# Table of formation energy and maximum zone-centre phonon frequency without LO shift for crystals that contain sulfur

Here 7 crystals that contain sulfur are compared by their formation energy and maximum zone-centre phonon frequency without LO shift, each value calculated with rev-vdW-DF2 as implemented in VASP 6.6.1.

<table>
<tr><th>crystal</th><th>formation energy (eV/atom)</th><th>max. phonon at Γ, no LO shift (cm⁻¹)</th></tr>
<tr><td>Ca2SO (P-4m2)</td><td>-2.15</td><td>340.1</td></tr>
<tr><td>HfPtSe2S2 (P3m1)</td><td>-0.97</td><td>312.8</td></tr>
<tr><td>HfPtSe2S2 (Cm)</td><td>-0.92</td><td>357.4</td></tr>
<tr><td>GaSBr (Pmmn)</td><td>-0.80</td><td>324.4</td></tr>
<tr><td>Pb2SO (P-4m2)</td><td>-0.61</td><td>235.7</td></tr>
<tr><td>Pb4TeSeS2 (Pmm2)</td><td>-0.49</td><td>231.0</td></tr>
<tr><td>PtSnSe2S2 (Cm)</td><td>-0.43</td><td>300.6</td></tr>
</table>

- The formation energy ranges from -2.15 eV/atom for Ca2SO up to -0.43 eV/atom for PtSnSe2S2.
- If the rows are compared pairwise, the one with the higher formation energy usually has the lower maximum zone-centre phonon frequency without LO shift.
- HfPtSe2S2 (Cm) runs against this trend. Its formation energy is higher than that of Ca2SO (-0.92 eV/atom against -2.15 eV/atom), yet its maximum zone-centre phonon frequency without LO shift is higher (357.4 cm⁻¹ against 340.1 cm⁻¹).